The table holds 19 crystals that contain tungsten. It lists their density and volume per atom. VASP was used to compute these with PBEsol. The column for mean atomic mass needs no calculation. It follows directly from the formula.

```
crystal           density (g/cm³)  volume per atom (Å³)  mean atomic mass (u)
W2MoN3 (P-62c)             13.938                 10.04                 84.28
TiWC (I-4m2)               10.665                 12.65                 81.24
CaW6O18 (P6/mmm)            6.603                 14.40                 57.24
ReW2O9 (P4/mmm)             7.069                 13.66                 58.16
WO3 (Im-3)                  6.969                 13.81                 57.96
Co2Cu3IrWMo (Pm)           13.012                 12.45                 97.56
WTeS6 (P4/mmm)              3.650                 28.65                 62.98
RuWO4 (Cmmm)                8.989                 10.74                 58.15
ZrHfWN3 (P3m1)             12.501                 10.97                 82.60
AlWO4 (Cmmm)                7.651                  9.94                 45.80
Ta2VW3 (Cmmm)              16.887                 15.80                160.73
TaWSi2Ge2 (Amm2)           10.718                 14.62                 94.37
TiTaWSi6 (P2)               7.773                 13.80                 64.57
TiNbW2C4 (Pmm2)            10.877                 10.62                 69.56
TaNb2W3 (P1)               15.410                 16.49                153.05
CaWS4 (I4_1/a)              4.173                 23.36                 58.69
TiTaW2 (F-43m)             15.423                 16.06                149.12
WSnO5 (Pmn2_1)              6.446                 14.08                 54.65
Ta4WMoC6 (P3m1)            13.910                 10.70                 89.64
```

The density mostly grows with the mean atomic mass. A few crystals may break this pattern. An exception: WTeS6 has a mean atomic mass of 62.98 u, above the 45.80 u of AlWO4. Its density, 3.650 g/cm³, is lower than the 7.651 g/cm³ of AlWO4.

The volume per atom of WTeS6 is 28.65 Å³. For AlWO4 it is 9.94 Å³. Density equals mean atomic mass divided by volume per atom. The larger volume outweighs the heavier atoms of WTeS6. This is why WTeS6 is less dense than AlWO4. The highest density belongs to Ta2VW3, with 16.887 g/cm³. The lowest belongs to WTeS6, with 3.650 g/cm³. Split the table by whether the crystals contain tantalum. The 6 that do have a mean density of 13.354 g/cm³. The rest have 8.657 g/cm³.